**Calculated energy above the bulk, layer spacing and mean nearest-neighbour distance of sheets that contain nitrogen**

The table below lists the energy above the bulk, layer spacing and mean nearest-neighbour distance of 10 sheets that contain nitrogen, all calculated with PBE+D3(BJ) in VASP.

```
crystal	form	energy above the bulk (J/m²)	layer spacing (Å)	mean nearest-neighbour distance (Å)
SiPbN2	3 layers	0.606	7.1883	1.8894
TaIN	2 layers	0.602	11.4618	2.3579
NbBrN	2 layers	0.534	5.5197	2.2785
InPN2	3 layers	0.390	7.1961	1.8096
Zn2NCl	2 layers	0.368	6.5133	2.0559
ScNbBr2N2	2 layers	0.315	8.5675	2.2591
Zr2BrN2Cl	3 layers	0.307	9.4604	2.3632
ZrTi3N4Cl4	2 layers	0.279	7.8554	2.1637
ZrHf2TiBr4N4	2 layers	0.275	8.5774	2.2721
BNO2	2 layers	0.256	5.5595	1.4419
```

In this table, the mean nearest-neighbour distance and the energy above the bulk show no clear relation to each other. Although NbBrN and ScNbBr2N2 are almost level in mean nearest-neighbour distance (2.2785 Å against 2.2591 Å), the energy above the bulk of NbBrN is 0.534 J/m² and that of ScNbBr2N2 is 0.315 J/m². Among the crystals in the table, 3 contain zirconium. Their mean energy above the bulk is 0.287 J/m², whereas the mean for the others is 0.439 J/m².